# Defect formation energy, maximum shift of a host atom and outward shift of the neighbours in point defects in crystals that contain aluminium, computed values

For 10 point defects in crystals that contain aluminium, defect formation energy, maximum shift of a host atom and outward shift of the neighbours were computed using PET-OMat-S in UPET, and the results are collected below.

| crystal | crystal structure | defect | defect formation energy (eV) | max. shift of a host atom (Å) | mean outward shift of neighbours (Å) |
|---|---|---|---|---|---|
| Ga3AlN4 | P-43m | Al-on-Ga antisite, cell of 32 atoms | -1.9 | 0.06 | -0.06 |
| Ti4Al11Ni | P4mm | Al vacancy (site 7 of 7), cell of 31 atoms | 1.7 | 0.08 | -0.03 |
| Al6Pt6W | Cm | Al vacancy (site 2 of 4), cell of 25 atoms | 2.4 | 0.15 | -0.03 |
| GaAlN2 | P-4m2 | N vacancy, cell of 31 atoms | 3.5 | 0.08 | -0.02 |
| Al4CoNiRu2 | R-3m | Co-on-Al antisite (14-fold site), cell of 32 atoms | 2.1 | 0.03 | -0.01 |
| Al4Sb3P | P-42m | P-on-Al antisite, −1% biaxial strain in the (001) plane, cell of 32 atoms | 1.7 | 0.22 | 0.06 |
| AlIr | CsCl type | Ir-on-Al antisite, cell of 32 atoms | 5.6 | 0.06 | 0.06 |
| AlInO3 | Cm | In vacancy (4-fold site), cell of 29 atoms | 7.0 | 0.41 | 0.07 |
| Al3P2N | P3m1 | Al vacancy (next to 3 N and 1 P), cell of 23 atoms | 4.5 | 0.41 | 0.23 |
| MgAlGaO4 | Imma | Al vacancy, cell of 27 atoms | 11.5 | 0.29 | 0.26 |

- In general, defect formation energy and outward shift of the neighbours go up together here, with a few departures.
- The Al vacancy in Al6Pt6W and the P-on-Al antisite in Al4Sb3P go against this: the Al vacancy in Al6Pt6W has the higher defect formation energy (2.4 eV against 1.7 eV), yet its outward shift of the neighbours is smaller, -0.03 Å against 0.06 Å.
- At 11.5 eV, the defect formation energy of the Al vacancy in MgAlGaO4 is the highest in the set, while the Al-on-Ga antisite in Ga3AlN4 sits at the bottom with -1.9 eV.

The defects are neutral. Their energies are for atoms exchanged with the pure elements.